**Point defects in crystals that contain silicon: distance to the site's neighbours and density of states near the Fermi level**

The table below lists the distance to the site's neighbours and density of states near the Fermi level of 8 point defects in crystals that contain silicon, as calculated with PBEsol in the unnamed plane-wave code.

```
crystal,crystal structure,defect,mean distance to neighbours (Å),DOS within 0.4 eV of the Fermi level (states/eV per atom)
Hf5Si3,P6_3/mcm,10% Zr,3.17,0.48
NiPtSiGe,Pmn2_1,"Pb-doped, cell of 32 atoms",2.80,0.36
Pd4SiGe3,P2_1/m,6.25% Au,2.76,0.29
PtSi,Pnma,"Zr-doped, cell of 32 atoms",2.75,0.29
CoNi3Si4,Pm,"Cu-doped, cell of 32 atoms",2.48,0.29
TaIrSi,Pnma,"Ru-doped, cell of 24 atoms",2.39,0.35
NbSi5C6,P3m1,4.17% B,2.08,0.17
NbSi3C4,P3m1,"N-doped, cell of 32 atoms",1.95,0.25
```

A higher density of states near the Fermi level tends to go with a larger distance to the site's neighbours in this table. An exception is found in Ru-doped TaIrSi and Pd4SiGe3 with 6.25% Au: Ru-doped TaIrSi has the higher density of states near the Fermi level of the two (0.35 states/eV per atom against 0.29 states/eV per atom), yet its distance to the site's neighbours is smaller than that of Pd4SiGe3 with 6.25% Au (2.39 Å against 2.76 Å).